Net spin moments per atom for a set of crystals of space group Fmmm

The table below lists the net spin moments per atom of 7 crystals of space group Fmmm, as calculated with PBE in FLEUR MaX-R8.1. No calculation is needed for the mean atomic mass, which is determined by the formula of each crystal.

| crystal | mean atomic mass (u) | net moment per atom (μB) |
|---|---|---|
| FeWB | 83.5 | 0.00 |
| FeMoB | 54.2 | 0.00 |
| MnFe2 | 55.5 | 1.69 |
| Mn | 54.9 | 0.00 |
| ScCoSn | 74.2 | 0.05 |
| FeMo2 | 82.6 | 0.70 |
| MnFe3Co2Ni2 | 57.2 | 2.05 |

With mean atomic mass values of 55.5 u and 54.9 u, MnFe2 and Mn are nearly matched, but the net spin moment per atom of MnFe2 (1.69 μB) differs clearly from that of Mn (0.00 μB). The mean atomic mass and the net spin moment per atom appear to vary independently of each other in this set. For the 3 crystals that contain manganese, the net spin moment per atom averages 1.25 μB. The remaining crystals average 0.19 μB.